**Effective electron mass, band gap and effective hole mass calculated for crystals that contain silicon**

Calculations with r2SCAN+rVV10 in VASP give the effective electron mass, band gap and effective hole mass of the 6 crystals that contain silicon listed in the table below. The geometry of each crystal comes from an earlier relaxation with r2SCAN, which is a different method from the one used here. The mean atomic mass in the table is not a result of the calculations. It follows directly from the formula.

```
crystal    structure  electron mass (mₑ)  mean atomic mass (u)  band gap (eV)  hole mass (mₑ)
ZrSiSn2O6       Amm2                0.34                    45            2.3             0.5
Si5SnC6           R3                0.38                    28            2.7             0.6
ZrSiGe2O6       Amm2                0.48                    36            2.9             0.9
Y12SiO20         I23                3.06                    43            3.4             1.7
ZrSi2GeO8       P3m1                0.70                    29            4.7             2.0
SiO2          rutile                0.44                    20            6.5             1.2
```

The largest band gap in the table belongs to SiO2 (6.5 eV), the smallest to ZrSiSn2O6 (2.3 eV). A larger band gap mostly goes together with a larger effective hole mass in this table, although some crystals depart from this. The tendency does not hold for SiO2 and Y12SiO20. Here the crystal with the larger band gap, SiO2 (6.5 eV against 3.4 eV), has the smaller effective hole mass: 1.2 mₑ against 1.7 mₑ.